Sheets that contain bismuth: ionisation energy and band gap

This table contains 8 sheets that contain bismuth with their ionisation energy and band gap, calculated with SCAN in VASP. Input structures: relaxed with PBE+D3(BJ).

```
crystal              form  ionisation energy (eV)  band gap (eV)
BiI3         single layer                     6.7            2.7
BiSbTe3      single layer                     5.2            0.9
BiSbTeSe2        3 layers                     5.4            0.5
MnBiSbTe4        2 layers                     4.5            0.4
BiSbTe2Se    single layer                     5.2            0.9
Bi2Sb2Te3S3      2 layers                     5.3            0.5
Bi2Te2Se     single layer                     5.5            1.0
MnBi2Te4         2 layers                     4.6            0.5
```

In most cases, the larger the band gap, the higher the ionisation energy. BiSbTe3 and BiSbTeSe2 do not follow this tendency. The band gap of BiSbTe3 is larger (0.9 eV vs. 0.5 eV), yet its ionisation energy is lower than that of BiSbTeSe2 (5.2 eV vs. 5.4 eV).